**Crystals of two elements: longitudinal speed of sound and elastic constant C12**

I calculated the longitudinal speed of sound and elastic constant C12 for 9 crystals of two elements with PBEsol, using the unnamed plane-wave code, and list the results below. I did not calculate the mean atomic mass. It follows from the chemical formula.

| crystal | structure | longitudinal speed of sound (km/s) | mean atomic mass (u) | C12 (GPa) |
|---|---|---|---|---|
| SnTe | rock salt | 3.67 | 123.16 | 2 |
| Na2Zn | I4/mcm | 3.60 | 37.12 | 13 |
| NaIn | Fd-3m | 3.05 | 68.91 | 22 |
| CoGe2 | I4/mcm | 5.58 | 68.06 | 75 |
| LaN | rock salt | 5.60 | 76.46 | 84 |
| IrSn | P6/mmm | 4.69 | 155.47 | 135 |
| Ta2Nb3 | R-3m | 4.66 | 128.12 | 159 |
| Cr2N | P-31m | 8.67 | 39.33 | 173 |
| Co3Rh | Cu3Au type | 6.05 | 69.93 | 184 |

Cr2N has the highest longitudinal speed of sound in the table, at 8.67 km/s, and NaIn the lowest, at 3.05 km/s. Where the longitudinal speed of sound is higher, the elastic constant C12 tends to be higher too. The tendency does not hold for SnTe and NaIn. Although SnTe has the higher longitudinal speed of sound, 3.67 km/s compared with 3.05 km/s, its elastic constant C12 of 2 GPa is lower than the 22 GPa of NaIn.